## Point defects in crystals that contain germanium: calculated change in volume per atom, distance to the site's neighbours and substitution energy

For 15 point defects in crystals that contain germanium, the change in volume per atom, distance to the site's neighbours and substitution energy listed here were calculated with PET-OMat-S, using UPET.

| crystal | crystal structure | defect | change in volume (%) | mean distance to neighbours (Å) | substitution energy (eV) |
|---|---|---|---|---|---|
| Cd2SiGeO6 | R3 | Sb-doped, cell of 40 atoms | 3.698 | 2.02 | 4.09 |
| LiGeB4 | Pmmm | In-doped, cell of 24 atoms | 6.322 | 2.60 | 1.85 |
| Si2Ge3Sn | Imm2 | C-doped, +2.4% biaxial strain in the (001) plane, cell of 30 atoms | −2.705 | 2.15 | 1.79 |
| Sc4Ge3 | I-43d | In-doped, cell of 28 atoms | 1.607 | 2.97 | 1.59 |
| MoSiGe | I4mm | Sb-doped, cell of 27 atoms | 1.975 | 2.75 | 1.21 |
| ZnCu2GeS4 | Pmn2_1 | P-doped, cell of 32 atoms | 0.281 | 2.27 | 0.98 |
| BaMg2Ge2 | I4/mmm | Sn-doped, cell of 25 atoms | 1.264 | 2.90 | 0.70 |
| Si2Ge | P3m1 | Al-doped, cell of 24 atoms | 1.411 | 2.44 | 0.59 |
| Mn2CoIrGe2 | P-6m2 | Cu-doped, cell of 36 atoms | −0.892 | 2.64 | 0.51 |
| SiGe5N8 | R-3m | Ga-doped, cell of 28 atoms | 0.914 | 1.95 | 0.40 |
| Si3Ge5Sn2 | Cm | Sb-doped, cell of 30 atoms | 0.393 | 2.69 | 0.35 |
| Ge2SnC | R3m | Ga-doped, cell of 28 atoms | 0.091 | 2.46 | 0.23 |
| SiGe3 | P3m1 | As-doped, cell of 32 atoms | 0.949 | 2.55 | 0.16 |
| Si7Ge | P-43m | P-doped, cell of 32 atoms | −1.090 | 2.35 | −0.01 |
| Ge3N4 | Fd-3m | Zr-doped, cell of 28 atoms | 3.275 | 2.15 | −2.09 |

With 2.97 Å, In-doped Sc4Ge3 has the largest distance to the site's neighbours in the table, and Ga-doped SiGe5N8 has the smallest, at 1.95 Å. Here the distance to the site's neighbours and the change in volume per atom appear to vary independently of each other. Similar in distance to the site's neighbours (2.60 Å and 2.64 Å), the crystals In-doped LiGeB4 and Cu-doped Mn2CoIrGe2 nonetheless differ markedly in change in volume per atom, at 6.322 % and −0.892 %.

Only neutral defects are treated, and their energies are for atoms exchanged with the pure elements.